## Hafnium vacancies: outward shift of the neighbours, maximum shift of a host atom and defect formation energy

The following table collects the calculated outward shift of the neighbours, maximum shift of a host atom and defect formation energy of 13 hafnium vacancies. The calculations were carried out in MACE at the MACE-MPA-0+D3(BJ) level.

```
crystal     crystal structure                                       defect  mean outward shift of neighbours (Å)  max. shift of a host atom (Å)  defect formation energy (eV)
HfSiC2                   P3m1   Hf vacancy (site 1 of 3), cell of 35 atoms                                  -0.1                          0.159                           5.6
HfGeO4                   Cmmm                 Hf vacancy, cell of 23 atoms                                   0.1                          0.185                          15.6
HfSeS                    P3m1  Hf vacancy (next to 6 Se), cell of 35 atoms                                  -0.1                          0.234                           7.1
ZrHfSiGeO8                I-4                 Hf vacancy, cell of 47 atoms                                   0.1                          0.237                          17.2
ZrHf3O8                 I-42m   Hf vacancy (site 1 of 2), cell of 23 atoms                                   0.2                          0.265                          16.5
HfPtSnSe6                P3m1                 Hf vacancy, cell of 35 atoms                                  -0.1                          0.333                           6.3
ZrHfTeO3                    –          Hf vacancy, sheet, cell of 23 atoms                                   0.3                          0.470                           7.2
ZrHfO4                   Pban                 Hf vacancy, cell of 23 atoms                                   0.3                          0.520                          16.6
ZrHf2TiO8                  Pm   Hf vacancy (site 1 of 2), cell of 23 atoms                                   0.2                          0.558                          15.0
Hf3SeS5                  P3m1   Hf vacancy (site 2 of 3), cell of 35 atoms                                   0.2                          0.620                           8.6
HfPtS4                   C2/m                 Hf vacancy, cell of 35 atoms                                  -0.4                          0.803                           6.0
HfSnS4                  P-3m1                 Hf vacancy, cell of 23 atoms                                  -0.1                          0.813                           7.3
ZrHf2S6                  C2/m                 Hf vacancy, cell of 26 atoms                                   0.0                          0.902                           7.1
```

Of all crystals listed, the Hf vacancy in ZrHfSiGeO8 has the highest defect formation energy (17.2 eV) and the Hf vacancy in HfSiC2 the lowest (5.6 eV). A higher defect formation energy goes, as a rule, with a larger outward shift of the neighbours. The tendency does not hold for the Hf vacancy in ZrHfSiGeO8 and the Hf vacancy in ZrHfTeO3. With a defect formation energy of 17.2 eV, the Hf vacancy in ZrHfSiGeO8 exceeds the Hf vacancy in ZrHfTeO3 (7.2 eV), but the outward shift of the neighbours of the Hf vacancy in ZrHfSiGeO8, 0.1 Å, is smaller than that of the Hf vacancy in ZrHfTeO3, 0.3 Å. The mean defect formation energy is 14.7 eV over the 6 crystals that contain oxygen and 6.9 eV over the remaining ones. For the Hf vacancy in ZrHfTeO3 and the Hf vacancy in HfSnS4, nearly equal values of defect formation energy (7.2 eV, 7.3 eV) are accompanied by clearly different values of outward shift of the neighbours (0.3 Å, -0.1 Å).

The energies listed are those of neutral defects, referred to the pure elements for the atoms added or removed.